Here we give the static permittivity, lattice parameter c and electronic permittivity for 9 crystals of space group C2 that contain oxygen. These are calculated values, obtained with PBE in VASP.

```
crystal        static relative permittivity   c (Å)  electronic relative permittivity
Si3SnO8                                 4.7  7.3424                               2.5
SiGe3O8                                 5.2  7.2035                               2.7
Si3GeO8                                 4.4  7.1061                               2.4
Ti2GeO6                                 7.3  6.0940                               3.3
TiGe2O6                                 6.7  5.8749                               3.2
Si2SnO6                                 5.7  5.7657                               2.8
Si2GeO6                                 5.1  5.5755                               2.6
Na2AlInSi4O12                           7.9  5.3899                               3.0
ScInSi2O7                              10.0  4.7514                               3.5
```

At the two ends of the static permittivity range stand ScInSi2O7, at the top with 10.0, and Si3GeO8, at the bottom with 4.4. There is a general trend for the electronic permittivity and the static permittivity to rise together, although it does not hold for every crystal. Ti2GeO6 goes against the trend when set beside Na2AlInSi4O12. Its electronic permittivity is higher, 3.3 against 3.0, while its static permittivity is lower, 7.3 against 7.9.